## Crystals of space group P-31m: lattice parameter a and formation energy

The table covers 9 crystals of space group P-31m. Their lattice parameter a and formation energy were obtained from calculations with r2SCAN+rVV10 in VASP 6.6.1.

```
crystal,a (Å),formation energy (eV/atom)
AlPbTe3,7.42,-0.19
TlGeTe3,7.26,-0.08
InGeTe3,7.15,-0.26
GaGeTe3,6.96,-0.15
AlGeTe3,6.94,-0.29
Mg2CdCl6,6.39,-1.93
Hf2TiS6,6.16,-1.77
TiV2S6,5.71,-1.25
TiMo2S6,5.66,-1.02
```

Crystals with a higher formation energy tend to have a larger lattice parameter a as well. The trend does not hold for TiMo2S6 compared with Mg2CdCl6. With a formation energy of −1.02 eV/atom against −1.93 eV/atom, TiMo2S6 still has the smaller lattice parameter a, 5.66 Å against 6.39 Å. Splitting the table into the 3 crystals that contain sulfur and the rest gives mean lattice parameters a of 5.84 Å and 7.02 Å.